# Sheets that contain selenium: density of states near the Fermi level and work function

The table gives calculated values of the density of states near the Fermi level and work function for 8 sheets that contain selenium. The calculations were done in SIESTA 5.4.2 with vdW-DF-C09.

| crystal | form | DOS within 0.2 eV of the Fermi level (states/eV per atom) | work function (eV) |
|---|---|---|---|
| ZrTeSe | single layer | 0.236 | 4.946 |
| GaSbTeSe2 | single layer | 0.306 | 5.414 |
| SrSbSe2Br | single layer | 0.380 | 4.757 |
| TaSnSe4 | 2 layers | 0.412 | 5.513 |
| VWSe4 | single layer | 0.491 | 5.595 |
| ZrWSe4 | single layer | 0.503 | 5.769 |
| HfWSe4 | single layer | 0.509 | 5.780 |
| TiWSe4 | single layer | 0.520 | 5.744 |

There is a general tendency for the work function and the density of states near the Fermi level to rise together, so a larger work function usually comes with a higher density of states near the Fermi level. ZrTeSe and SrSbSe2Br go against this tendency. ZrTeSe has the larger work function of the two (4.946 eV against 4.757 eV), but its density of states near the Fermi level (0.236 states/eV per atom) is lower than that of SrSbSe2Br (0.380 states/eV per atom). Looking at the density of states near the Fermi level, the two ends of the range are TiWSe4 with 0.520 states/eV per atom and ZrTeSe with 0.236 states/eV per atom.